Results for crystals of three elements: effective hole mass and minimum direct gap

The table covers 14 crystals of three elements. Their effective hole mass and minimum direct gap were obtained from calculations with PBE in CP2K 2026.2. The structures used here come from an earlier relaxation with PBEsol. Unlike the other columns, the mean atomic mass does not come from the calculations but from the formula.

<table>
<tr><th>crystal</th><th>hole mass (mₑ)</th><th>minimum direct gap (eV)</th><th>mean atomic mass (u)</th></tr>
<tr><td>Li7VO6 (R3)</td><td>1.08</td><td>1.87</td><td>14</td></tr>
<tr><td>Si7GeC8 (R3m)</td><td>0.67</td><td>3.04</td><td>23</td></tr>
<tr><td>Si3SnO8 (C2)</td><td>3.46</td><td>3.64</td><td>28</td></tr>
<tr><td>LiNbO3 (R-3c)</td><td>1.83</td><td>2.69</td><td>30</td></tr>
<tr><td>NbAlO4 (C2/c)</td><td>1.10</td><td>2.79</td><td>31</td></tr>
<tr><td>KSbO2 (C2/c)</td><td>1.89</td><td>1.87</td><td>48</td></tr>
<tr><td>LaY3O6 (R3)</td><td>1.77</td><td>4.59</td><td>50</td></tr>
<tr><td>Sn2TeO5 (C2/c)</td><td>0.96</td><td>1.36</td><td>56</td></tr>
<tr><td>Ca5Br8Cl2 (P4/n)</td><td>2.62</td><td>4.53</td><td>61</td></tr>
<tr><td>NbBiO4 (P-4m2)</td><td>0.72</td><td>0.85</td><td>61</td></tr>
<tr><td>MgSc2Se4 (spinel)</td><td>0.40</td><td>0.97</td><td>61</td></tr>
<tr><td>SiPbC2 (P3m1)</td><td>0.36</td><td>0.94</td><td>65</td></tr>
<tr><td>Zn2TeSe (Pmn2_1)</td><td>0.22</td><td>0.85</td><td>84</td></tr>
<tr><td>NaInTe2 (I4/mcm)</td><td>0.47</td><td>0.74</td><td>98</td></tr>
</table>

- The largest minimum direct gap belongs to LaY3O6 and the smallest minimum direct gap to NaInTe2.
- Across the table, minimum direct gap and effective hole mass largely rise together.
- Si7GeC8 and KSbO2 do not follow this: Si7GeC8 has the larger minimum direct gap (3.04 eV against 1.87 eV), but its effective hole mass is smaller (0.67 mₑ against 1.89 mₑ).